Exercise: comparing basal-plane product of resistivity and mean free path and density across crystals of two elements

Using r2SCAN as implemented in the unnamed plane-wave code, the basal-plane product of resistivity and mean free path and density were calculated for 11 crystals of two elements. The results are shown below.

```
crystal  structure  basal-plane product of resistivity and mean free path (×10⁻¹⁶ Ω m²)  density (g/cm³)
SrZn5       P6/mmm                                                                 13.4            6.311
AgO       P4_2/mmc                                                                 22.1            7.084
Nb2V        I4/mmm                                                                  4.2            7.958
In2Cu       I4/mcm                                                                  8.5            8.310
InAg3       I4/mmm                                                                  9.1            9.923
CuRh2       I4/mmm                                                                  5.2           11.359
In2Ir       P4/mmm                                                                 17.4           11.456
AlPt          R-3m                                                                 13.7           12.463
Ta2Si       I4/mcm                                                                 18.2           13.483
Ta3Pd2      I4/mmm                                                                  7.9           15.035
VW2         I4/mmm                                                                  8.1           15.524
```

In this set, no crystal has a basal-plane product of resistivity and mean free path above that of AgO (22.1 ×10⁻¹⁶ Ω m²), and none has one below that of Nb2V (4.2 ×10⁻¹⁶ Ω m²). If we sort the crystals by density, the basal-plane product of resistivity and mean free path goes up and down without a clear pattern.